Volume per atom and density across a set of crystals that contain silicon

The table lists 11 crystals that contain silicon together with their volume per atom and density, as calculated with PBE in GPAW 26.7.0. The mean atomic mass needs no calculation, since the formula fixes it.

| crystal | mean atomic mass (u) | volume per atom (Å³) | density (g/cm³) |
|---|---|---|---|
| TaIrSi (Pnma) | 134 | 14.95 | 14.9 |
| CoSi (rock salt) | 44 | 12.78 | 5.7 |
| TiCo2Mo2Si3 (Cmcm) | 55 | 13.29 | 6.9 |
| Fe4Si3Ge (R3) | 48 | 11.48 | 6.9 |
| TiSiGe (P2) | 50 | 15.16 | 5.4 |
| ZrHf2TiCu4Si8 (I4mm) | 61 | 15.10 | 6.7 |
| Ni3Si2Ge (Pmm2) | 51 | 12.31 | 6.9 |
| NbSiSnC (P3m1) | 63 | 17.75 | 5.9 |
| Si3N4 (I-43d) | 20 | 9.85 | 3.4 |
| LuIr2Si2 (I4/mmm) | 123 | 16.32 | 12.5 |
| ZrSiN2O (Cm) | 33 | 14.60 | 3.7 |

As a rough rule here, the larger the volume per atom, the higher the mean atomic mass. A case that breaks the pattern is ZrSiN2O next to Ni3Si2Ge. Its volume per atom is larger, 14.60 Å³ compared with 12.31 Å³, and still its mean atomic mass is lower, 33 u compared with 51 u. TaIrSi and TiSiGe break the tendency too, since TiSiGe reaches the larger volume per atom (15.16 Å³ against 14.95 Å³) but ends up with the lower mean atomic mass (50 u against 134 u).